Each row is one of 8 point defects in crystals that contain nitrogen. The columns hold the maximum atomic spin moment and maximum gap near the Fermi level. We calculated them in VASP 6.6.1 with AM05. The geometry of each crystal was relaxed earlier, using r2SCAN.

| crystal | crystal structure | defect | max. spin moment of an atom (μB) | max. gap near the Fermi level (eV) |
|---|---|---|---|---|
| CuBC4N4 | P-43m | Cd-doped, cell of 40 atoms | 0.040 | 2.920 |
| Ge2N2O | Cmc2_1 | In-doped, cell of 40 atoms | 0.185 | 2.608 |
| AlN | zinc blende | C-doped, cell of 54 atoms | 0.281 | 2.382 |
| NaCNO | R3m | N vacancy, cell of 51 atoms | 0.311 | 4.281 |
| Si3N4 | I-43d | C-doped, cell of 28 atoms | 0.337 | 2.493 |
| Mg2SiGeN4 | P2_1 | Bi-doped, cell of 32 atoms | 0.417 | 1.318 |
| Sc3Al2GaN6 | R3 | Sc vacancy, cell of 23 atoms | 0.490 | 1.780 |
| SiN2 | Pa-3 | W-doped, cell of 48 atoms | 1.456 | 2.301 |

The largest maximum atomic spin moment belongs to W-doped SiN2 (1.456 μB). The smallest maximum atomic spin moment belongs to Cd-doped CuBC4N4 (0.040 μB). The maximum gap near the Fermi level and the maximum atomic spin moment mostly move in opposite directions here. Where the maximum gap near the Fermi level is larger, the maximum atomic spin moment is usually smaller. Take the N vacancy in NaCNO and In-doped Ge2N2O. The maximum gap near the Fermi level of the N vacancy in NaCNO is larger, 4.281 eV against 2.608 eV. But its maximum atomic spin moment is larger, 0.311 μB against 0.185 μB.